### A table of crystals that contain chlorine with band gaps

The band gaps below are computed values. We got them with PBE0@PBE in GPAW 26.7.0, for 9 crystals that contain chlorine. One thing to know: the crystal structures came from an earlier relaxation with PBEsol. The mean atomic mass is just the formula, worked out. No calculation needed.

| crystal | mean atomic mass (u) | band gap (eV) |
|---|---|---|
| RbClO4 (Cmcm) | 31 | 8.30 |
| BaClF (P4/nmm) | 64 | 7.61 |
| LiClO3 (Pnma) | 18 | 7.39 |
| BaCl2 (Pnma) | 69 | 7.10 |
| BaAlGaCl2O3 (P-62c) | 44 | 5.55 |
| SrLi4Se2Cl2 (P4/mmm) | 38 | 4.84 |
| CsICl2 (R-3m) | 83 | 4.06 |
| Ba2PCl (R-3m) | 85 | 2.52 |
| Ba2AsCl (R-3m) | 96 | 2.41 |

Now compare the band gap with the mean atomic mass. A larger band gap mostly comes with a lower mean atomic mass. But look at BaClF and SrLi4Se2Cl2. BaClF has the larger band gap, 7.61 eV against 4.84 eV. Yet its mean atomic mass is higher: 64 u against 38 u.